Listed below are 6 crystals of space group R-3c together with their band gap, bulk modulus and mean nearest-neighbour distance. Each value comes from a calculation with r2SCAN in the unnamed code.

| crystal | band gap (eV) | bulk modulus (GPa) | mean nearest-neighbour distance (Å) |
|---|---|---|---|
| CuAg2Sn3 | 0.00 | 75 | 2.727 |
| In2O3 | 1.80 | 176 | 2.130 |
| Rh2O3 | 0.98 | 252 | 2.035 |
| CuAu2Sn3 | 0.00 | 87 | 2.701 |
| CuPd2Sn3 | 0.00 | 109 | 2.664 |
| Ga2S3 | 1.06 | 97 | 2.390 |

At the upper end of the mean nearest-neighbour distance values is CuAg2Sn3, with 2.727 Å. At the lower end is Rh2O3, with 2.035 Å. In most cases, a larger mean nearest-neighbour distance goes together with a lower bulk modulus. Comparing CuPd2Sn3 with Ga2S3 shows an exception. The mean nearest-neighbour distance of CuPd2Sn3 is larger (2.664 Å against 2.390 Å), while its bulk modulus is higher (109 GPa against 97 GPa).